For this exercise we took 10 crystals of two elements and calculated their minimum direct gap and effective hole mass with GLLB-SC, using GPAW. The results are in the table. As a first step, done beforehand, the crystal structures had been relaxed with r2SCAN+D3(BJ). We did not calculate the mean atomic mass. It came straight from the formula of each crystal.

| crystal | minimum direct gap (eV) | hole mass (mₑ) | mean atomic mass (u) |
|---|---|---|---|
| MgCl2 (R-3m) | 9.5 | 1.476 | 31.74 |
| Sb2O3 (Fd-3m) | 5.2 | 1.734 | 58.30 |
| Bi2O3 (Fd-3m) | 5.2 | 5.283 | 93.19 |
| PBr3 (P6_3) | 4.9 | 4.549 | 67.67 |
| PCl2 (P-1) | 4.0 | 1.461 | 33.96 |
| ZrS2 (CdI2 type) | 2.7 | 0.892 | 51.78 |
| HgI (I4/mmm) | 2.6 | 0.614 | 163.75 |
| WS2 (P6_3/mmc) | 2.2 | 0.693 | 82.65 |
| GaSe (P6_3mc) | 1.7 | 0.324 | 74.35 |
| TeI2 (rutile) | 1.6 | 0.914 | 127.13 |

Looking down the effective hole mass column, we found the largest value for Bi2O3 (5.283 mₑ) and the smallest for GaSe (0.324 mₑ). Next we compared the minimum direct gap with the effective hole mass. Crystals with a larger minimum direct gap mostly had a larger effective hole mass as well, though not in every case. The trend breaks for HgI and TeI2. Although the minimum direct gap of HgI is larger (2.6 eV, compared with 1.6 eV for TeI2), the effective hole mass of HgI is smaller (0.614 mₑ, compared with 0.914 mₑ).